The values of minimum direct gap, electron affinity and ionisation energy in the table come from r2SCAN calculations in the unnamed plane-wave code on 9 films that contain germanium. Before these calculations, we relax the crystal structures with PBE.

| crystal | crystal structure | film | minimum direct gap (eV) | electron affinity (eV) | ionisation energy (eV) |
|---|---|---|---|---|---|
| Si2GeC(110) | Pmn2_1 | 12.7 Å | 0.36 | 4.428 | 4.790 |
| GeSn(110) | zinc blende | 11.0 Å, H-capped | 0.57 | 4.045 | 4.619 |
| TiGe(0001) | P6_3/mmc | 7.6 Å | 0.58 | 4.439 | 4.791 |
| GeSn4C3(11-20) | R3m | 7.5 Å | 0.63 | 4.165 | 4.722 |
| Sc2GeTe3Se(100) | Imm2 | 14.5 Å | 0.85 | 4.197 | 4.868 |
| Si3Ge2Sn2C3(11-20) | R3m | 3.6 Å | 0.91 | 4.075 | 4.987 |
| Zn3GeO4(11-20) | R3m | 8.5 Å | 1.44 | 4.471 | 5.751 |
| Ge3Sn(11-20) | R3m | 6.4 Å, H-capped | 1.45 | 3.635 | 4.810 |
| MgGeO3(001) | C2/m | 22.9 Å | 1.97 | 4.612 | 6.583 |

The minimum direct gap ranges from 0.36 eV for Si2GeC(110) to 1.97 eV for MgGeO3(001). A larger minimum direct gap tends to go with a higher ionisation energy in this set. One exception involves Ge3Sn(11-20) and Si3Ge2Sn2C3(11-20). The minimum direct gap of Ge3Sn(11-20) is larger (1.45 eV against 0.91 eV), but its ionisation energy is lower (4.810 eV against 4.987 eV). Splitting the table, we find a mean minimum direct gap of 0.63 eV for the 3 crystals that contain carbon and of 1.14 eV for all others.